We calculated density of states near the Fermi level, Fermi velocity and lattice parameter a for 7 crystals of space group P4/nmm. The method was r2SCAN. The program was the unnamed code. The results are listed below. The mean atomic mass follows directly from the formula of each crystal.

```
crystal,DOS within 0.2 eV of the Fermi level (states/eV per atom),mean Fermi velocity (×10⁵ m/s),mean atomic mass (u),a (Å)
TiMo,1.3,3.3,72,3.14
FeMo,0.6,4.0,76,3.08
TaPd,0.5,4.8,144,3.29
TaPt,0.4,5.6,188,3.34
TaRh,0.8,3.5,142,3.26
WMo,0.5,5.4,140,3.16
TaNi,0.5,4.6,120,3.14
```

- A higher mean atomic mass tends to go with a larger lattice parameter a.
- FeMo and TiMo run against this tendency. The mean atomic mass of FeMo is higher, at 76 u against 72 u. Yet its lattice parameter a is smaller, at 3.08 Å against 3.14 Å.
- The lattice parameter a ranges from 3.08 Å for FeMo to 3.34 Å for TaPt.
- The 3 crystals that contain molybdenum have a mean lattice parameter a of 3.13 Å. The others have a mean of 3.26 Å.